# Computed refractive index at 589 nm and median optical transition energy, crystals that contain germanium

VASP 6.6.1 was used with rev-vdW-DF2 to calculate the refractive index at 589 nm and median optical transition energy of the 8 crystals that contain germanium tabulated below.

```
crystal            refractive index at 589 nm  median optical transition energy (eV)
GeH4 (P2_12_12_1)                        1.72                                  8.123
Mg2ZnGe3O6 (Pm)                          2.81                                  5.573
Lu2Ge2O5 (P-3m1)                         2.91                                  4.921
PdGeS3 (C2/m)                            3.89                                  3.827
Sc2Ge2O5 (P-3m1)                         2.91                                  4.857
Ge2O3 (R-3)                              2.27                                  7.117
GeH4 (C2/c)                              2.36                                  5.139
GeSnO3 (R-3)                             2.40                                  6.455
```

There is a broad tendency for a higher refractive index at 589 nm to go with a lower median optical transition energy. One counter-example is Mg2ZnGe3O6, whose refractive index at 589 nm of 2.81 is higher than the 2.36 of GeH4 (C2/c). Even so, its median optical transition energy is higher, at 5.573 eV compared with 5.139 eV.